## Debye temperature and lattice parameter a for a set of crystals of space group Pm-3n

The table lists the Debye temperature and lattice parameter a of 13 crystals of space group Pm-3n, calculated with PET-OMat-S in UPET.

| crystal | elastic Debye temperature (K) | a (Å) |
|---|---|---|
| Cr3Si | 682.89 | 4.514 |
| Mo3Si | 523.62 | 4.904 |
| Mn3Ga | 513.63 | 4.530 |
| Mn3Ge | 466.56 | 4.543 |
| AlMo3 | 450.53 | 4.960 |
| CoMo3 | 427.35 | 4.876 |
| Nb3Ir | 396.89 | 5.176 |
| MoGe3 | 359.51 | 5.054 |
| PtMo3 | 325.91 | 5.004 |
| Nb3Sb | 307.14 | 5.319 |
| NbGe3 | 294.34 | 5.165 |
| Ta3Ge | 275.14 | 5.182 |
| Ta3Ga | 227.47 | 5.198 |

Crystals with a larger lattice parameter a tend to have a lower Debye temperature. For Mo3Si and Mn3Ge the trend does not hold: Mo3Si has the larger lattice parameter a (4.904 Å, 4.543 Å for Mn3Ge), and its Debye temperature of 523.62 K is higher than the 466.56 K of Mn3Ge. The highest Debye temperature is found for Cr3Si, the lowest Debye temperature for Ta3Ga. For Cr3Si and Mn3Ge, lattice parameter a agrees closely (4.514 Å against 4.543 Å), but Debye temperature does not (682.89 K against 466.56 K).